## Elastic constant C13 and maximum zone-centre phonon frequency without LO shift for a set of crystals of space group I4/mmm

The table lists 12 crystals of space group I4/mmm. For each one it gives the elastic constant C13 and maximum zone-centre phonon frequency without LO shift. All values were calculated with SevenNet-0 in SevenNet 0.13.0.

| crystal | C13 (GPa) | max. phonon at Γ, no LO shift (cm⁻¹) |
|---|---|---|
| Nb2Mo3 | 195.83 | 205.89 |
| Pd2Pt3 | 186.97 | 158.07 |
| MnNi2Pd | 121.32 | 224.54 |
| Zr2NbO6 | 113.34 | 516.92 |
| CaLa2Cu2O6 | 72.70 | 599.05 |
| Gd2CuS4 | 60.38 | 438.16 |
| Ba3Y2O5F2 | 52.29 | 643.90 |
| Mg4CuSe5 | 42.91 | 236.12 |
| SrCaCo2O4 | 42.72 | 399.34 |
| YScAl2As4 | 38.06 | 219.96 |
| Ba3Sc2O5F2 | 30.33 | 672.25 |
| Sn4PbTe4Se | 5.85 | 117.35 |

Nb2Mo3 has the highest elastic constant C13 in the table, at 195.83 GPa. Sn4PbTe4Se has the lowest, at 5.85 GPa. There is no obvious pattern between the elastic constant C13 and the maximum zone-centre phonon frequency without LO shift in these data.